Using CP2K with optB88-vdW, we calculated the substitution energy and change in volume per atom of 8 arsenic-doped crystals. The results are tabulated here.

```
crystal      crystal structure                                                                 defect  substitution energy (eV)  change in volume (%)
WTeS                     P-3m1  As-doped, −2.25% biaxial strain in the (0001) plane, cell of 24 atoms                     −0.29                −1.523
Sn2TeS3                   P3m1                                             As-doped, cell of 24 atoms                      1.28                −0.714
W3MoTe4Se4                  Pm                                             As-doped, cell of 24 atoms                      0.50                −3.373
HfTaSe4                  P-3m1                                             As-doped, cell of 24 atoms                      1.77                −0.873
Hf2TeSe2S                 P3m1                                             As-doped, cell of 24 atoms                      0.82                −1.539
Sr2Ca2BiSbO               I4mm                                             As-doped, cell of 35 atoms                     −0.69                −1.620
TaMoS4                   P-6m2                                             As-doped, cell of 24 atoms                      2.10                 0.544
Sb2TeSe2                   R3m                                             As-doped, cell of 35 atoms                      1.16                −0.660
```

In general, change in volume per atom and substitution energy rise together in this set. Compared with As-doped HfTaSe4, As-doped Sb2TeSe2 has a larger change in volume per atom (−0.660 % versus −0.873 %) and yet a lower substitution energy (1.16 eV versus 1.77 eV). The defects considered are neutral. Their energies are given for atoms exchanged with the pure elements.